The table lists 8 crystals of space group Cm with their density, bulk modulus and Young's modulus, calculated with MACE-MPA-0 in MACE 0.3.16.

| crystal | density (g/cm³) | bulk modulus (GPa) | Young's modulus (GPa) |
|---|---|---|---|
| Co5Cu | 8.952 | 179.45 | 212.7 |
| Mg2ZnCd5O8 | 5.540 | 98.60 | 72.5 |
| MgZnSn2O6 | 5.476 | 42.45 | 71.0 |
| MgCdCuO3 | 5.088 | 102.58 | 68.1 |
| ZnNiSeS | 4.949 | 61.39 | 57.0 |
| NaZrTiBiO6 | 4.569 | 56.12 | 64.0 |
| YAl3Ga2N6 | 4.517 | 156.61 | 213.3 |
| Al3In2As2P3 | 3.855 | 77.52 | 89.8 |

The density of Co5Cu, 8.952 g/cm³, is the highest density in the table. At the other end stands Al3In2As2P3 with 3.855 g/cm³. The bulk modulus is of no clear help in judging the density for these crystals.